The table lists the volume per atom, band gap and net spin moment per atom of 8 crystals that contain oxygen, calculated with r2SCAN+rVV10 in the unnamed plane-wave code. No calculation is needed for the mean atomic mass, which the formula fixes.

```
crystal              mean atomic mass (u)  volume per atom (Å³)  band gap (eV)  net moment per atom (μB)
Li4VCO6 (C2)                        15.56                 9.540            1.1                      0.08
CrAlCl2O2 (Pmm2)                    30.31                15.261            2.0                      0.50
Cu4SiGeSn2O12 (R3)                  39.22                 9.937            0.0                      0.20
Sr3ZnFe2O6 (P4/mmm)                 44.66                13.516            0.0                      0.62
SrCuO2 (Cmcm)                       45.79                13.301            0.0                      0.25
Sr2CuTeO6 (I4/m)                    46.24                12.408            0.8                      0.10
HfVSn2O8 (Immm)                     49.57                11.587            0.7                      0.08
Ba2HfMnO6 (P4/mmm)                  60.41                13.048            0.3                      0.30
```

Looking across the table, net spin moment per atom and volume per atom mostly move together, a larger net spin moment per atom usually meaning a larger volume per atom. Cu4SiGeSn2O12 runs against this trend: its net spin moment per atom is larger than that of Sr2CuTeO6 (0.20 μB against 0.10 μB), yet its volume per atom, at 9.937 Å³, is smaller than the 12.408 Å³ of Sr2CuTeO6.